## Gap between filled and empty levels, maximum atomic spin moment and substitution energy for a set of point defects in crystals that contain oxygen

This table lists the gap between filled and empty levels, maximum atomic spin moment and substitution energy of 8 point defects in crystals that contain oxygen, which I calculated with r2SCAN in VASP.

| crystal | crystal structure | defect | gap between filled and empty levels (eV) | max. spin moment of an atom (μB) | substitution energy (eV) |
|---|---|---|---|---|---|
| Na3BiO4 | P2/c | Ge-doped, cell of 32 atoms | 1.0 | 0.413 | -0.9 |
| Mg2SiO4 | P-3m1 | Bi-doped, cell of 42 atoms | 0.8 | 0.271 | 8.2 |
| BaNiO2 | Cmcm | Cu-doped, cell of 32 atoms | 0.4 | 0.528 | 0.8 |
| In2Si2O7 | C2/m | Hg-doped, cell of 33 atoms | 0.3 | 0.185 | 5.4 |
| Mg3Nb6O11 | P-3m1 | Mo-doped, cell of 40 atoms | 0.2 | 0.753 | 1.5 |
| Si3GeO8 | C2 | Al-doped, cell of 48 atoms | 0.1 | 0.193 | 2.7 |
| ZrHfTi2O8 | P2 | Nb-doped, cell of 24 atoms | 0.0 | 0.420 | 2.0 |
| TiO2 | I4_1/amd | Mg-doped, cell of 30 atoms | 0.0 | 0.161 | 6.6 |

As a rule, the maximum atomic spin moment is smaller where the substitution energy is higher, though not in every case. Bi-doped Mg2SiO4 has a higher substitution energy than Hg-doped In2Si2O7 (8.2 eV against 5.4 eV), yet its maximum atomic spin moment is larger (0.271 μB against 0.185 μB).

I see the same kind of exception for Mo-doped Mg3Nb6O11 and Ge-doped Na3BiO4. With 1.5 eV, Mo-doped Mg3Nb6O11 has a higher substitution energy than Ge-doped Na3BiO4 with -0.9 eV, but its maximum atomic spin moment of 0.753 μB is larger than the 0.413 μB of Ge-doped Na3BiO4. Of all the crystals here, Mo-doped Mg3Nb6O11 has the largest maximum atomic spin moment (0.753 μB) and Mg-doped TiO2 the smallest maximum atomic spin moment (0.161 μB). Of the crystals in the table, 3 contain silicon. Their mean maximum atomic spin moment is 0.216 μB, while the others average 0.455 μB. The defects are neutral, and their energies are for atoms exchanged with the pure elements.